**Table of work function, mean nearest-neighbour distance and surface energy for films with (100) faces**

For 7 films with (100) faces, the work function, mean nearest-neighbour distance and surface energy were calculated with PBE, using CP2K, and the results are collected in the following table.

```
crystal	crystal structure	film	work function (eV)	mean nearest-neighbour distance (Å)	surface energy (J/m²)
CaNi2As2(100)	I4/mmm	6.2 Å	3.83	2.46	1.0
TiTaSiGe(100)	Pmn2_1	7.0 Å	4.25	2.53	1.7
TiSi(100)	Cmmm	3.6 Å	3.73	2.68	1.7
HfTiSi2(100)	Pmn2_1	7.4 Å	3.78	2.50	1.9
RuAs2(100)	Pnnm	13.6 Å	4.81	2.44	1.9
TiTaSi2(100)	Cmmm	10.7 Å	4.17	2.57	2.0
NiSi(100)	Pnma	12.8 Å	4.77	2.29	2.2
```

A tendency can be seen in the table: a larger work function mostly comes with a smaller mean nearest-neighbour distance. An exception is TiTaSiGe(100). Its work function of 4.25 eV exceeds the 3.83 eV of CaNi2As2(100), but its mean nearest-neighbour distance, 2.53 Å, is larger than that of CaNi2As2(100), 2.46 Å.

The work function is largest for RuAs2(100), at 4.81 eV, and smallest for TiSi(100), at 3.73 eV. For the 4 crystals that contain titanium, the work function averages 3.98 eV, against 4.47 eV for the other crystals.